The 11 point defects in crystals that contain silicon in the table below are compared by their distance to the site's neighbours, change in volume per atom and density of states near the Fermi level, which were computed with VASP at the PBEsol level.

| crystal | crystal structure | defect | mean distance to neighbours (Å) | change in volume (%) | DOS within 0.4 eV of the Fermi level (states/eV per atom) |
|---|---|---|---|---|---|
| Pt2SiGe | Pmn2_1 | 12.5% Ga | 2.67 | -0.28 | 0.250 |
| TaSi5C6 | P3m1 | Al-doped, cell of 48 atoms | 1.98 | 0.67 | 0.178 |
| Ni4Si3Ge | Pmm2 | 16.7% As | 2.54 | 2.26 | 0.373 |
| Ni6SiGe | P4/mmm | 16.7% Al | 2.48 | 4.54 | 0.617 |
| CoNiSi4 | P4/mmm | 6.25% Ge | 2.56 | 0.96 | 0.198 |
| MnCo2Si | Heusler | Pt-doped, cell of 32 atoms | 2.51 | 2.26 | 0.390 |
| WSi2 | I4/mmm | 10% Sn, +2% biaxial strain in the (001) plane | 2.73 | 2.09 | 0.139 |
| PdPtSi2 | Pmc2_1 | 12.5% As, +2.4% biaxial strain in the (010) plane | 2.68 | 1.10 | 0.296 |
| Ni3Si | R-3m | 16.7% Au, +1.2% biaxial strain in the (111) plane | 2.53 | 6.58 | 0.497 |
| Si2GeSn | P3m1 | 25% Mg | 2.58 | -1.26 | 0.179 |
| Co3NiSi8 | I4/mmm | 6.25% Ge | 2.34 | 0.93 | 0.258 |

Of all the crystals in the table, Ni6SiGe with 16.7% Al has the highest density of states near the Fermi level at 0.617 states/eV per atom, while WSi2 with 10% Sn has the lowest density of states near the Fermi level at 0.139 states/eV per atom. The change in volume per atom and the density of states near the Fermi level appear to be linked, since a larger change in volume per atom generally comes with a higher density of states near the Fermi level in this set. One exception can be seen when comparing WSi2 with 10% Sn with Pt2SiGe with 12.5% Ga. Although WSi2 with 10% Sn has the larger change in volume per atom (2.09 % against -0.28 %), its density of states near the Fermi level of 0.139 states/eV per atom is lower than that of Pt2SiGe with 12.5% Ga, which is 0.250 states/eV per atom.